Below are the band gaps of 15 crystals that contain tin. They were calculated with VASP 6.6.1, using HSE06. The crystal structures had been relaxed with PBE before these calculations. The mean atomic mass required no calculation. It was determined from the formula of each crystal.

```
crystal       structure  band gap (eV)  mean atomic mass (u)
CaSc2SnO6           R-3           5.45                  34.5
SiGe2Sn3O12          P2           4.03                  40.1
K2SnCl6           Fm-3m           3.77                  45.5
ZrSnO4             Cmmm           3.67                  45.7
Zn2Cd2GeSnO8       Pmm2           2.08                  48.2
Ba3Ti2SnO9         Pmm2           3.35                  51.4
HfGe2SnO6        P4/mmm           2.56                  53.8
ZnAg2SnO4          C2/m           1.51                  58.0
SnS2             P6_222           1.80                  60.9
ZrSnPb2O6         Fm-3m           3.67                  72.0
MgSnSe2          P4/mmm           0.00                  75.2
CdSnSeS          P4/mmm           0.00                  85.5
MgSnTeSe         P4/mmm           0.00                  87.4
Ge2SnTeSe2         P3m1           0.64                  91.6
SnPbSe2            R-3m           0.35                 121.0
```

Band gap and mean atomic mass tended to move in opposite directions: where the band gap was larger, the mean atomic mass was mostly lower. ZrSnPb2O6 and Zn2Cd2GeSnO8 did not follow this tendency. ZrSnPb2O6 had the larger band gap of the two (3.67 eV against 2.08 eV), but its mean atomic mass of 72.0 u was higher than the 48.2 u of Zn2Cd2GeSnO8. The comparison of Ge2SnTeSe2 with MgSnSe2 gave another exception. Ge2SnTeSe2 had the larger band gap, at 0.64 eV against 0.00 eV, and yet its mean atomic mass was higher, at 91.6 u against 75.2 u. Of the entries, 5 contain selenium. Their mean band gap was 0.20 eV, compared with 3.19 eV for the others.